### The density of states near the Fermi level, distance to the site's neighbours and change in volume per atom of point defects in crystals that contain rhenium

The table lists the density of states near the Fermi level, distance to the site's neighbours and change in volume per atom of 6 point defects in crystals that contain rhenium, calculated with PBE+D3(BJ) in the unnamed plane-wave code.

\begin{tabular}{lrrrrr}
\hline
crystal & crystal structure & defect & DOS within 0.4 eV of the Fermi level (states/eV per atom) & mean distance to neighbours (Å) & change in volume (\%) \\
\hline
ReW3S8 & Pmm2 & 12.5\% Cl & 0.19 & 2.69 & 2.41 \\
ReSnS4 & P-6m2 & As-doped, cell of 24 atoms & 0.32 & 2.61 & -0.35 \\
ReMo3S8 & Pmm2 & 3.12\% Br & 0.31 & 2.60 & 0.56 \\
ReWMo2Se8 & Imm2 & 6.25\% P & 0.22 & 2.43 & -2.15 \\
ReMoSe2S2 & Cm & N-doped, cell of 24 atoms & 0.35 & 2.01 & -1.03 \\
TiReMo2S8 & Pmm2 & N-doped, cell of 24 atoms & 0.45 & 1.98 & -0.83 \\
\hline
\end{tabular}

In most cases, the distance to the site's neighbours is smaller where the density of states near the Fermi level is higher. Compared with ReWMo2Se8 with 6.25% P, As-doped ReSnS4 has a higher density of states near the Fermi level, 0.32 states/eV per atom against 0.22 states/eV per atom, and nevertheless a larger distance to the site's neighbours, 2.61 Å against 2.43 Å. The density of states near the Fermi level spans from 0.19 states/eV per atom for ReW3S8 with 12.5% Cl to 0.45 states/eV per atom for N-doped TiReMo2S8.